### Single layers and their electron affinity and ionisation energy

What follows is a table of 15 single layers with their electron affinity and ionisation energy. None of the values is measured. All were calculated at the SCAN level using VASP.

```json
[
  {"crystal": "InI", "electron affinity (eV)": 2.538, "ionisation energy (eV)": 5.15},
  {"crystal": "GeSe2", "electron affinity (eV)": 4.217, "ionisation energy (eV)": 5.19},
  {"crystal": "HfIN", "electron affinity (eV)": 4.110, "ionisation energy (eV)": 5.26},
  {"crystal": "WSe2", "electron affinity (eV)": 3.647, "ionisation energy (eV)": 5.29},
  {"crystal": "W3Se4S2", "electron affinity (eV)": 3.704, "ionisation energy (eV)": 5.46},
  {"crystal": "HfPtSe4", "electron affinity (eV)": 4.874, "ionisation energy (eV)": 5.47},
  {"crystal": "CaAl2S4", "electron affinity (eV)": 3.272, "ionisation energy (eV)": 5.61},
  {"crystal": "Sc2Te2Se", "electron affinity (eV)": 4.603, "ionisation energy (eV)": 5.66},
  {"crystal": "ZrHfSe4", "electron affinity (eV)": 5.089, "ionisation energy (eV)": 5.94},
  {"crystal": "KI", "electron affinity (eV)": 1.238, "ionisation energy (eV)": 6.01},
  {"crystal": "MoS2", "electron affinity (eV)": 4.396, "ionisation energy (eV)": 6.14},
  {"crystal": "Bi2Se3", "electron affinity (eV)": 5.060, "ionisation energy (eV)": 6.16},
  {"crystal": "ZrS3", "electron affinity (eV)": 4.789, "ionisation energy (eV)": 6.32},
  {"crystal": "ZrHfS4", "electron affinity (eV)": 5.226, "ionisation energy (eV)": 6.76},
  {"crystal": "SnO2", "electron affinity (eV)": 5.410, "ionisation energy (eV)": 8.73}
]
```

- The highest ionisation energy in the table belongs to SnO2, at 8.73 eV, and the lowest to InI, at 5.15 eV.
- On the whole, crystals with a higher ionisation energy also have a larger electron affinity, though the pattern is not without exceptions.
- The tendency does not always hold. For KI the ionisation energy is 6.01 eV, for GeSe2 it is 5.19 eV. The electron affinity of KI is 1.238 eV, which is smaller than the 4.217 eV of GeSe2.
- Another case runs against the tendency. CaAl2S4 has a higher ionisation energy than HfIN, 5.61 eV compared with 5.26 eV, but its electron affinity of 3.272 eV is smaller than the 4.110 eV found for HfIN.